# A look at maximum atomic spin moments in crystals that contain oxygen

For 14 crystals that contain oxygen, the maximum atomic spin moments shown below come from calculations with PBE+U, run in VASP 6.6.1. Structural relaxation was done beforehand, with PBE. The column for mean atomic mass is the exception here: it is read off the formula, not computed.

```
crystal,structure,max. spin moment of an atom (μB),mean atomic mass (u)
Ba2CoReO6,Fm-3m,2.3,61.58
Sr2CoReO6,I4/m,2.4,51.64
Nb2WMoO8,C2/m,2.1,49.47
La2MgMoO6,R-3,1.8,49.41
FeAgO2,Cmcm,4.2,48.93
Rb3KNi2O4,Amm2,1.5,47.69
La2VCrO6,P4/mmm,2.8,47.68
AlCuSb4O12,P2/m,0.2,42.75
YMn2O4,R-3m,4.6,37.54
VO2,P4_2/mnm,1.2,27.65
Ti3VO8,Cm,1.0,26.88
NaCrO2,C2/m,2.9,26.75
CaLi2Mn3O8,R-3m,3.1,24.77
Li2MgMn3O8,R-3m,3.1,23.64
```

Knowing the maximum atomic spin moment of a crystal here says little about its mean atomic mass. Whether all of these crystals can be made is a question such calculations do not answer, and a few exist only on paper.